A table of crystals of space group Pmm2 that contain sulfur with their mean nearest-neighbour distance and lattice parameter c

Calculations with PBE+D3(BJ) in GPAW 26.7.0 give the mean nearest-neighbour distance and lattice parameter c for the 13 crystals of space group Pmm2 that contain sulfur in the table below. Note the difference in origin: the mean atomic mass follows from the formula, while the other values were calculated.

| crystal | mean nearest-neighbour distance (Å) | c (Å) | mean atomic mass (u) |
|---|---|---|---|
| W3MoS8 | 2.405 | 5.4600 | 75.3 |
| VW3S8 | 2.383 | 5.4659 | 71.6 |
| Mo2SeS3 | 2.419 | 5.5027 | 61.2 |
| WMo3Se2S6 | 2.420 | 5.5048 | 68.5 |
| TaW2MoS8 | 2.413 | 5.5344 | 75.1 |
| Ti2WMoS8 | 2.401 | 5.6327 | 52.7 |
| NbWSeS3 | 2.437 | 5.6526 | 75.3 |
| NbWTeS3 | 2.476 | 5.6687 | 83.4 |
| NbWSe2S2 | 2.483 | 5.6963 | 83.1 |
| NbReWSnS8 | 2.442 | 5.7520 | 69.8 |
| Nb2WSnSe4S4 | 2.522 | 5.9479 | 77.7 |
| TiSiS2 | 2.447 | 6.0618 | 35.0 |
| NbMoSn2S8 | 2.472 | 6.1636 | 56.9 |

If we compare two crystals, the one with the larger mean nearest-neighbour distance will in most cases also have the larger lattice parameter c. Mo2SeS3 and Ti2WMoS8 go against the tendency. Although the mean nearest-neighbour distance of Mo2SeS3 is larger (2.419 Å versus 2.401 Å), its lattice parameter c is smaller than that of Ti2WMoS8 (5.5027 Å versus 5.6327 Å).

The same kind of exception appears with NbWSe2S2 and TiSiS2. Here NbWSe2S2 is the one with the larger mean nearest-neighbour distance, 2.483 Å as opposed to 2.447 Å, yet the lattice parameter c of NbWSe2S2, 5.6963 Å, is smaller than the 6.0618 Å found for TiSiS2. Of all the crystals in the table, NbMoSn2S8 has the largest lattice parameter c, 6.1636 Å, and W3MoS8 the smallest, 5.4600 Å.